Films with (100) faces that contain tin compared by band gap, electron affinity and ionisation energy

This table holds band gap, electron affinity and ionisation energy for 7 films with (100) faces that contain tin. The values come from HSE06 calculations in VASP 6.6.1. All calculations use structures relaxed earlier with PBEsol.

```
crystal         crystal structure                    film  band gap (eV)  electron affinity (eV)  ionisation energy (eV)
Si2Ge3Sn(100)               I-4m2         4.0 Å, H-capped          2.198                   2.896                     5.1
Si3Ge2Sn(100)                Imm2         8.0 Å, H-capped          1.561                   3.244                     4.8
Si3GeSn2(100)                Imm2         8.2 Å, H-capped          1.567                   3.313                     4.9
SiGeSn(100)                  C2/m        12.4 Å, H-capped          1.109                   3.646                     4.8
Mg3ZnSnO5(100)                  –  9 Å, Sn at the surface          1.869                   4.362                     6.2
SnO2(100)                  rutile                   9.5 Å          3.050                   6.150                     9.2
GeSnO4(100)                  Cmmm                   6.5 Å          2.666                   6.735                     9.4
```

Crystals with a higher ionisation energy mostly have a larger band gap. Mg3ZnSnO5(100) runs against this: its ionisation energy is higher than that of Si2Ge3Sn(100) (6.2 eV against 5.1 eV), but its band gap is smaller (1.869 eV against 2.198 eV). The band gap ranges from 1.109 eV for SiGeSn(100) to 3.050 eV for SnO2(100). The 3 crystals that contain oxygen have a mean band gap of 2.528 eV, the others one of 1.609 eV.